## Calculated formation energy and volume per atom for crystals that contain silicon

For each of 10 crystals that contain silicon, the table gives the formation energy and volume per atom as calculated with PBEsol in VASP.

```
crystal	structure	formation energy (eV/atom)	volume per atom (Å³)
SiO2	Pbcn	-2.77	7.724
Hf3Co4Ni2Si6	C2/m	-0.83	13.046
ZrNbNi4Si4	Cmmm	-0.77	13.025
Pd6Si2Ge	P-6	-0.71	14.172
Pd2SiGe	Pmn2_1	-0.56	15.183
Hf4Ni4SiPb3	P-43m	-0.46	18.196
TiNbMo2Si4	Pmm2	-0.40	14.662
LiSi2	CdI2 type	0.04	17.819
SiGe2Sn	R3m	0.08	24.762
HfSi5Ge3C3	Pm	0.20	15.165
```

- On the whole, the formation energy rises with the volume per atom.
- Compare Hf4Ni4SiPb3 with HfSi5Ge3C3: the volume per atom is 18.196 Å³ against 15.165 Å³, so larger for Hf4Ni4SiPb3, while the formation energy of Hf4Ni4SiPb3 is lower, -0.46 eV/atom against 0.20 eV/atom.
- Of all the entries, HfSi5Ge3C3 has the highest formation energy, at 0.20 eV/atom. The lowest formation energy, -2.77 eV/atom, is found for SiO2.